## Computed mean nearest-neighbour distance and lattice parameter c across crystals of space group P4/mmm that contain nickel

Calculated values of mean nearest-neighbour distance and lattice parameter c are given for 6 crystals of space group P4/mmm that contain nickel. The calculations used WC in Quantum ESPRESSO.

| crystal | mean nearest-neighbour distance (Å) | c (Å) |
|---|---|---|
| NiAu | 2.6351 | 3.41 |
| NiPt | 2.6111 | 3.58 |
| NiRu | 2.5645 | 3.65 |
| FeNi | 2.4752 | 3.53 |
| NiCu | 2.4666 | 3.55 |
| CoNi | 2.4299 | 3.54 |

No clear link between the mean nearest-neighbour distance and the lattice parameter c appears in these data. The largest lattice parameter c belongs to NiRu and the smallest lattice parameter c to NiAu.